Films with (11-20) faces: minimum direct gap and ionisation energy

Using GPAW with RPBE, the minimum direct gap and ionisation energy were calculated for 16 films with (11-20) faces, and the results are collected below. The geometries were not optimised in these runs but taken from relaxations performed with PBE.

```
crystal           crystal structure                   film  minimum direct gap (eV)  ionisation energy (eV)
RbAsF6(11-20)                   R-3                  3.9 Å                     5.44                    9.03
Li2ClF(11-20)                  P3m1                 14.2 Å                     5.63                    7.29
Zn2SeS(11-20)                  P3m1                  3.9 Å                     2.96                    6.08
ZnBeSe2(11-20)                 P3m1                  5.8 Å                     2.92                    5.89
ZnCdO2(11-20)                  P3m1                  6.9 Å                     0.97                    5.65
MgCd2Te3(11-20)                P3m1                  4.7 Å                     2.46                    5.48
GaCuPCl(11-20)                  R3m                  5.8 Å                     1.37                    5.42
Ga2AsN(11-20)                  P3m1                  3.6 Å                     2.08                    5.19
AlIn2AsP2(11-20)               P3m1                  8.3 Å                     1.54                    5.13
Cd2AsCl(11-20)                 P3m1                  6.7 Å                     1.11                    5.12
AlGaB2N4(11-20)                P3m1                  5.8 Å                     2.07                    4.95
InCuTe2(11-20)                 P3m1                  4.4 Å                     1.17                    4.81
GaAlSb2(11-20)                 P3m1                 11.0 Å                     1.09                    4.78
InCuSeS(11-20)                  R3m                  8.0 Å                     0.36                    4.44
Ge(11-20)                  P6_3/mmc       12.2 Å, H-capped                     0.95                    4.23
LaLu2YO6(11-20)                   –  8 Å, Y at the surface                     2.67                    4.19
```

Of all entries, the ionisation energy is highest for RbAsF6(11-20), at 9.03 eV, and lowest for LaLu2YO6(11-20), at 4.19 eV. As a rule, though not without exception, the crystals with a larger minimum direct gap also show a higher ionisation energy. The tendency does not hold for LaLu2YO6(11-20) and ZnCdO2(11-20). Although LaLu2YO6(11-20) has a larger minimum direct gap (2.67 eV, against 0.97 eV for ZnCdO2(11-20)), its ionisation energy of 4.19 eV is lower than the 5.65 eV of ZnCdO2(11-20).